Minimum optical phonon frequency and volume per atom across crystals that contain hafnium

Below you'll find minimum optical phonon frequency and volume per atom for 9 crystals that contain hafnium. These are calculated values. I used SevenNet 0.13.0 with SevenNet-l3i5.

| crystal | min. optical phonon at Γ (cm⁻¹) | volume per atom (Å³) |
|---|---|---|
| HfV2C3 (P-3m1) | 134.03 | 10.12 |
| HfCoNi2Si4 (Pm) | 108.37 | 13.75 |
| HfS2 (I4_1/amd) | 50.60 | 23.96 |
| Hf3NbS8 (I-42m) | 17.79 | 20.35 |
| HfWO5 (Pmn2_1) | -32.41 | 14.69 |
| HfNi3PtSi (P3m1) | -54.63 | 13.58 |
| Sr3Zr2HfO9 (P4/mmm) | -71.67 | 14.59 |
| HfTi3MoN5 (R3m) | -130.99 | 10.24 |
| Ba3HfTi2O9 (Pmm2) | -235.41 | 13.94 |

- The highest minimum optical phonon frequency in the table belongs to HfV2C3 (134.03 cm⁻¹). The lowest belongs to Ba3HfTi2O9 (-235.41 cm⁻¹).
- In this set, minimum optical phonon frequency and volume per atom look unrelated.
- The 3 crystals that contain oxygen have a mean minimum optical phonon frequency of -113.16 cm⁻¹. The others average 20.86 cm⁻¹.

If a phonon frequency in the table is negative, read it as imaginary. That tells us the structure is unstable in this form. One caveat: some of these crystals exist only on paper. Whether all of them can be made is not shown by these calculations.